Calculated values of lattice parameter b and density are given for 13 crystals of space group P2/m. The calculations used SevenNet-l3i5+D3(BJ) in SevenNet.

```
crystal	b (Å)	density (g/cm³)
HfPtS4	3.5711	7.17
GeSn3O8	3.1591	6.59
TaSbO5	3.8464	6.52
ZrPtS4	3.5798	5.93
AlInCu2O4	3.0565	5.83
TiPtS4	3.4688	5.65
ZrHf3S8	3.6120	5.62
Si2GeSnO8	2.8677	5.60
ScAl2InN4	3.0455	5.57
HfSnS4	3.6260	5.33
Sc5InN6	3.1943	5.11
ZrHfS4	3.6224	5.04
ZrTi3O8	3.0500	4.50
```

The lattice parameter b does not follow the density in any clear way here. GeSn3O8 and TaSbO5 have nearly the same density (6.59 g/cm³ and 6.52 g/cm³) but clearly different lattice parameter b: 3.1591 Å against 3.8464 Å. Of all the entries, HfPtS4 has the highest density, at 7.17 g/cm³. The lowest density, 4.50 g/cm³, is found for ZrTi3O8. Splitting the table, the 3 crystals that contain platinum give a mean density of 6.25 g/cm³, and the rest give 5.57 g/cm³.